This table holds calculated effective electron mass, density and formation energy for 9 crystals that contain germanium. The method was r2SCAN, and the program was VASP.

```
crystal        structure  electron mass (mₑ)  density (g/cm³)  formation energy (eV/atom)
Cs2GeSnCl6            Pm               1.986             3.14                       -1.58
Mg2SiGeSn2O10         Cm               0.338             4.94                       -2.24
Sr2MgGe2O7       P-42_1m               0.423             4.26                       -2.65
GeSn3Se4            Imma               0.139             5.63                       -0.33
Sc2Ge2Te3S2           Cm               0.600             4.78                       -0.88
Mg2GeSnO6             Cc               0.386             4.39                       -2.22
Si5Ge7                C2               0.180             4.55                        0.21
HfSiGeO6              P2               0.610             3.86                       -2.77
HfIn4Si2GeO14         Cm               0.358             5.76                       -2.42
```

Of all entries, HfIn4Si2GeO14 shows the highest density, 5.76 g/cm³. At the other end is Cs2GeSnCl6, with 3.14 g/cm³. In most cases, where the density is higher, the effective electron mass is smaller. Sc2Ge2Te3S2 goes against this. Its density is higher than that of Mg2GeSnO6 (4.78 g/cm³ against 4.39 g/cm³). Yet its effective electron mass is larger (0.600 mₑ against 0.386 mₑ).